Films that contain nitrogen, calculated electron affinity, surface energy and band gap

Each row gives the electron affinity, surface energy and band gap of one of 12 films that contain nitrogen, as calculated with PBEsol in VASP 6.6.1.

```
crystal	crystal structure	film	electron affinity (eV)	surface energy (J/m²)	band gap (eV)
YScIn2N4(010)	C2/m	6.7 Å	3.795	2.00	0.289
Y2AlGaN4(010)	Cm	5.2 Å	2.555	1.10	1.177
Cs2NF(100)	Imm2	7.4 Å	3.342	-0.10	0.699
SiGeN2O(001)	P2_1	19.3 Å	3.753	1.59	2.788
Al2GaP2N(11-20)	P3m1	7.3 Å	4.255	0.62	1.372
Ba3GaN3(0001)	P6_3/m	5.7 Å	1.949	0.37	0.790
Li2SnN2(11-20)	P-3m1	9.8 Å	3.591	1.54	0.796
MgSiN2(11-20)	P3m1	10.8 Å	2.938	0.91	1.642
ScGaN2(11-20)	R-3m	6.2 Å	3.009	2.12	1.075
Sc2AlN3(010)	C2/c	13.9 Å	3.561	2.72	0.382
BN(11-20)	wurtzite	12.7 Å	2.785	2.56	3.938
Li4NF(001)	I4_1/a	7.4 Å	1.538	0.78	0.950
```

The largest electron affinity in the table belongs to Al2GaP2N(11-20) (4.255 eV), the smallest to Li4NF(001) (1.538 eV). Sorting by surface energy gives no recognisable order in electron affinity.